### Table of density of states at the Fermi level, density and formation energy for a set of crystals that contain zinc

Listed below are the density of states at the Fermi level, density and formation energy of 13 crystals that contain zinc. All values are calculated, with PBEsol as the method and the unnamed code as the program.

| crystal | DOS at the Fermi level (states/eV per atom) | density (g/cm³) | formation energy (eV/atom) |
|---|---|---|---|
| ZnCuO2 (P3m1) | 0.63 | 5.838 | -0.921 |
| EuZn2AlPt (Imm2) | 0.72 | 8.943 | -0.597 |
| YZn2Si2 (P-3m1) | 0.38 | 4.868 | -0.311 |
| Sr2Mn2ZnAs3 (I4mm) | 0.60 | 5.567 | -0.309 |
| Zn2PI (P-6m2) | 0.19 | 5.869 | -0.137 |
| Zn2AsI (P-6m2) | 0.20 | 6.365 | -0.134 |
| ZnAu2SnTe4 (I-42m) | 0.20 | 7.310 | -0.113 |
| Sr2Mn2ZnBi3 (I4mm) | 0.63 | 7.398 | -0.110 |
| Zn2SbI (P-6m2) | 0.31 | 6.453 | -0.065 |
| Zn6As3P (R-3m) | 0.18 | 5.577 | 0.053 |
| Sr2Mn2ZnPb3 (I4mm) | 0.81 | 7.357 | 0.080 |
| Zn2HgSn (Cm) | 0.33 | 9.307 | 0.096 |
| ZnAlC (half-Heusler) | 0.54 | 4.814 | 0.798 |

For these crystals, density and density of states at the Fermi level appear to vary independently of each other. For the series Zn2PI 0.19 states/eV per atom, Zn2AsI 0.20 states/eV per atom, Zn2SbI 0.31 states/eV per atom, which changes one element down a group, the density of states at the Fermi level grows at each step without interruption. The 3 crystals that contain strontium have a mean density of states at the Fermi level of 0.68 states/eV per atom, compared with 0.37 states/eV per atom for the others.